This table lists the band gap, density and volume per atom of 20 crystals that contain selenium, calculated with rSCAN in GPAW. The mean atomic mass is taken from the formula rather than from the calculations.

| crystal | structure | band gap (eV) | density (g/cm³) | mean atomic mass (u) | volume per atom (Å³) |
|---|---|---|---|---|---|
| PbSe | rock salt | 0.593 | 8.073 | 143.09 | 29.431 |
| Cd3Te2Se | P3m1 | 0.695 | 5.653 | 111.90 | 32.873 |
| Cd2TeSe | P-4m2 | 0.885 | 5.634 | 107.85 | 31.787 |
| Lu2SeO2 | P-3m1 | 2.513 | 9.446 | 92.18 | 16.204 |
| HfSeO | half-Heusler | 1.335 | 8.764 | 91.15 | 17.271 |
| SrSe | rock salt | 2.652 | 4.493 | 83.30 | 30.788 |
| NbCu3Se4 | P-43m | 1.528 | 5.473 | 74.93 | 22.735 |
| ZnSe | rock salt | 0.000 | 6.400 | 72.18 | 18.725 |
| AlGaSe5 | I-4 | 1.942 | 4.625 | 70.22 | 25.214 |
| Zn4Se3S | P-43m | 2.030 | 5.067 | 66.31 | 21.732 |
| Ga2SeS | Pmn2_1 | 1.831 | 4.226 | 62.62 | 24.606 |
| Zn2SeS | P-4m2 | 2.175 | 4.788 | 60.45 | 20.964 |
| SrAl2B2Se7 | R32 | 2.245 | 3.171 | 59.67 | 31.249 |
| Mn2SeS | P3m1 | 0.750 | 3.798 | 55.23 | 24.147 |
| Zn4SeS3 | P-43m | 2.412 | 4.491 | 54.58 | 20.183 |
| MgSe | rock salt | 2.444 | 4.191 | 51.64 | 20.461 |
| MgSe | wurtzite | 3.304 | 3.264 | 51.64 | 26.268 |
| CuBSeS | P-4 | 1.838 | 4.984 | 46.35 | 15.441 |
| Cu6SeO5 | Cm | 0.000 | 6.144 | 45.02 | 12.167 |
| Na2Se | antifluorite | 2.570 | 2.646 | 41.65 | 26.135 |

The density ranges from 2.646 g/cm³ for Na2Se up to 9.446 g/cm³ for Lu2SeO2. Crystals with a higher density tend to have a higher mean atomic mass as well. Cu6SeO5 and SrSe go against the trend. With 6.144 g/cm³ against 4.493 g/cm³, Cu6SeO5 has the higher density, yet its mean atomic mass of 45.02 u is lower than the 83.30 u of SrSe. SrSe has the heavier atoms but is still the less dense of the two. Its atoms take up more room, at 30.788 Å³ each compared with 12.167 Å³ for Cu6SeO5. Because density is mean atomic mass divided by volume per atom, that is enough to put SrSe behind. On average, the density is 8.118 g/cm³ for the 3 crystals that contain oxygen and 4.763 g/cm³ for the rest.